How crystals that contain selenium compare in density and mean nearest-neighbour distance

For 13 crystals that contain selenium, we calculated the density and mean nearest-neighbour distance. The calculations used HSE06 and were carried out in VASP 6.6.1.

| crystal | structure | density (g/cm³) | mean nearest-neighbour distance (Å) |
|---|---|---|---|
| AlGaCu2Se4 | P222_1 | 5.1 | 2.4151 |
| ZnIn2Se2S2 | Cmm2 | 4.7 | 2.4333 |
| GaAgHg2Se2S2 | Fmm2 | 6.5 | 2.4376 |
| Zn3Cd2Se4S | R3m | 5.2 | 2.4663 |
| GaInCuAgSe4 | I-4 | 5.6 | 2.4811 |
| TiSe2 | Pca2_1 | 5.7 | 2.4901 |
| AlAgSe2 | R-3m | 5.2 | 2.4964 |
| AlGa2Cd3As3Se3 | Cm | 5.2 | 2.5003 |
| GaAgHg2Se4 | I-42m | 6.8 | 2.5197 |
| ZnCdSe2 | P3m1 | 5.4 | 2.5348 |
| MgCdSe2 | R3m | 4.4 | 2.5975 |
| Cd3Se2S | P3m1 | 5.2 | 2.6036 |
| Sn4TeSeS6 | R3m | 4.8 | 2.6097 |

Of all the crystals here, GaAgHg2Se4 has the highest density, at 6.8 g/cm³. MgCdSe2 has the lowest, at 4.4 g/cm³. There is no clear link between the density and the mean nearest-neighbour distance in these crystals. The mean density comes to 6.0 g/cm³ for the 4 crystals that contain silver. It comes to 5.1 g/cm³ for all the others.